### Results for crystals that contain molybdenum: mean nearest-neighbour distance and formation energy

The following table contains 9 crystals that contain molybdenum. For each, the mean nearest-neighbour distance and formation energy were computed with r2SCAN in VASP.

```
crystal       structure  mean nearest-neighbour distance (Å)  formation energy (eV/atom)
Al5AgWMo         P4/mmm                                2.722                       −0.09
Al2Mo      antifluorite                                2.636                        0.44
CuRhMo2            P4mm                                2.622                        0.13
WMoSi2Ge2          P4mm                                2.619                       −0.16
MoSnS4             Cmmm                                2.425                       −0.37
Mo3C2            P4/mbm                                2.247                        0.24
HfMoN2             C2/m                                2.189                       −1.24
NbMo2N3        P6_3/mmc                                2.188                       −0.73
HfAl2MoO8            Cm                                1.827                       −3.00
```

There is a general tendency for the formation energy to be higher in crystals with a larger mean nearest-neighbour distance. The tendency does not hold for Al5AgWMo and Mo3C2: with 2.722 Å the mean nearest-neighbour distance of Al5AgWMo is larger than the 2.247 Å of Mo3C2, while the formation energy of Al5AgWMo, −0.09 eV/atom, is lower than that of Mo3C2, 0.24 eV/atom. At the two ends of the range in mean nearest-neighbour distance are HfAl2MoO8, with 1.827 Å, and Al5AgWMo, with 2.722 Å.